This table collects calculated minimum direct gaps for 14 crystals that contain aluminium, obtained with PBEsol in Quantum ESPRESSO. Before these calculations, the structures were relaxed with a different method, PBE. The column for mean atomic mass follows from the formula of each crystal and does not depend on the calculations.

\begin{tabular}{lrr}
\hline
crystal & minimum direct gap (eV) & mean atomic mass (u) \\
\hline
InAlN2 (R3m) & 0.7 & 42.45 \\
Ca3Al2N4 (C2/c) & 2.5 & 25.58 \\
Mg3Al2N4 (C2/c) & 2.6 & 20.32 \\
AlGaIn2S6 (Cm) & 1.3 & 51.87 \\
Al2GaInSb4 (P-4m2) & 0.2 & 90.69 \\
RbAlF4 (P4/mbm) & 6.8 & 31.41 \\
ScAlO3 (R3c) & 4.7 & 23.99 \\
RbAlO2 (Pna2\_1) & 3.6 & 36.11 \\
KAlMo2O8 (P-3m1) & 3.9 & 32.16 \\
ZrAl2PbO6 (R32) & 2.9 & 44.84 \\
Al2SbP (P-4m2) & 0.5 & 51.67 \\
TaAlO4 (Cmmm) & 1.8 & 45.32 \\
Al3InN4 (Cm) & 2.1 & 31.47 \\
LiAlW2O8 (P2) & 3.1 & 44.13 \\
\hline
\end{tabular}

Among these crystals, the minimum direct gap is largest for RbAlF4 (6.8 eV) and smallest for Al2GaInSb4 (0.2 eV). Crystals with a larger minimum direct gap mostly have a lower mean atomic mass. The tendency does not hold for RbAlO2 and Ca3Al2N4. Although the minimum direct gap of RbAlO2 is larger (3.6 eV against 2.5 eV), its mean atomic mass is higher (36.11 u against 25.58 u). The tendency also fails for KAlMo2O8 and Mg3Al2N4. Although KAlMo2O8 has the larger minimum direct gap, 3.9 eV against 2.6 eV for Mg3Al2N4, its mean atomic mass of 32.16 u is higher than that of Mg3Al2N4, which is 20.32 u. For the 4 crystals that contain indium, the mean minimum direct gap comes to 1.1 eV. The remaining crystals have a mean of 3.2 eV.